The table gives calculated values for 18 crystals of space group R-3m. It shows the density and volume per atom. We used PET-OMat-S+D3(BJ) in UPET 0.3.1 for all of them.

| crystal | density (g/cm³) | volume per atom (Å³) |
|---|---|---|
| B6O | 2.65 | 7.251 |
| K6CrIrF12 | 3.35 | 17.512 |
| Al3NO3 | 3.70 | 9.163 |
| AlAgS2 | 4.29 | 19.253 |
| RbGdS2 | 4.68 | 27.221 |
| KLuS2 | 4.80 | 24.035 |
| Sr2IN | 4.97 | 26.395 |
| InAuCl4 | 5.00 | 25.114 |
| NaInSe2 | 5.19 | 23.645 |
| BaTa2Nb2O11 | 5.24 | 17.068 |
| NaBiS2 | 5.30 | 23.196 |
| CdI2 | 5.67 | 35.727 |
| GaAlN2 | 5.85 | 8.847 |
| AlAgO2 | 6.27 | 11.055 |
| PbBi6Te10 | 7.93 | 33.724 |
| TaVO4 | 8.24 | 9.943 |
| HfIN | 8.72 | 20.267 |
| LuTaO4 | 10.69 | 10.873 |

The density does not tell us much about the volume per atom in this table. There is no clear pattern. To get the density, divide the mean atomic mass by the volume per atom. If the mass is in u and the volume in Å³, the result times 1.6605 is in g/cm³.

The highest density belongs to LuTaO4, with 10.69 g/cm³. The lowest density belongs to B6O, with 2.65 g/cm³. The mean density is 8.06 g/cm³ for the 3 crystals that contain tantalum. It is 5.22 g/cm³ for the other crystals.